## Table of effective hole mass and formation energy for crystals that contain sulfur

Below are the effective hole mass and formation energy of 13 crystals that contain sulfur, all calculated with rev-vdW-DF2 using VASP 6.6.1.

| crystal | hole mass (mₑ) | formation energy (eV/atom) |
|---|---|---|
| HgS (Pnma) | 0.8 | -0.17 |
| Ge6Sn2Se7S (Cm) | 0.3 | -0.32 |
| GeSn3Se4S4 (P1) | 0.5 | -0.32 |
| Ge3SnSe3S (Pm) | 0.3 | -0.33 |
| Sb2S3 (Pnma) | 0.9 | -0.39 |
| InGe2SbS5 (P3m1) | 1.2 | -0.44 |
| CdSnP2S6 (R-3) | 1.1 | -0.46 |
| InBi3S6 (R-3m) | 0.4 | -0.51 |
| SnS (Cmcm) | 0.1 | -0.59 |
| W2TeS3 (Pmn2_1) | 1.5 | -0.71 |
| MgSnS2 (P4mm) | 0.7 | -0.80 |
| TiPtS4 (P2/m) | 0.5 | -0.90 |
| Sr2MgS3 (P-3m1) | 0.5 | -2.04 |

At the top of the effective hole mass range is W2TeS3 with 1.5 mₑ, and at the bottom is SnS with 0.1 mₑ. The formation energy does not follow the effective hole mass in any clear way here.